## Crystals that contain tin and their calculated mean nearest-neighbour distance and Fermi velocity

For 6 crystals that contain tin, the mean nearest-neighbour distance and Fermi velocity given below were obtained from revPBE calculations performed with SIESTA 5.4.2.

| crystal | structure | mean nearest-neighbour distance (Å) | mean Fermi velocity (×10⁵ m/s) |
|---|---|---|---|
| NiSn | R-3m | 2.702 | 4.6 |
| Ni2AuSn | Heusler | 2.690 | 6.0 |
| IrSn2 | fluorite | 2.800 | 7.2 |
| SiSn | NiAs type | 2.878 | 9.2 |
| Zn2SnPb | Pm | 2.822 | 10.9 |
| SiSn | rock salt | 2.858 | 12.8 |

Of all entries, SiSn (NiAs type) shows the largest mean nearest-neighbour distance, 2.878 Å, and Ni2AuSn the smallest, 2.690 Å. There is a tendency for the Fermi velocity to increase along with the mean nearest-neighbour distance: crystals with a larger mean nearest-neighbour distance mostly have a higher Fermi velocity. Not all crystals follow this pattern. The mean nearest-neighbour distance is larger for NiSn (2.702 Å) than for Ni2AuSn (2.690 Å), whereas the Fermi velocity of NiSn (4.6 ×10⁵ m/s) is lower than that of Ni2AuSn (6.0 ×10⁵ m/s).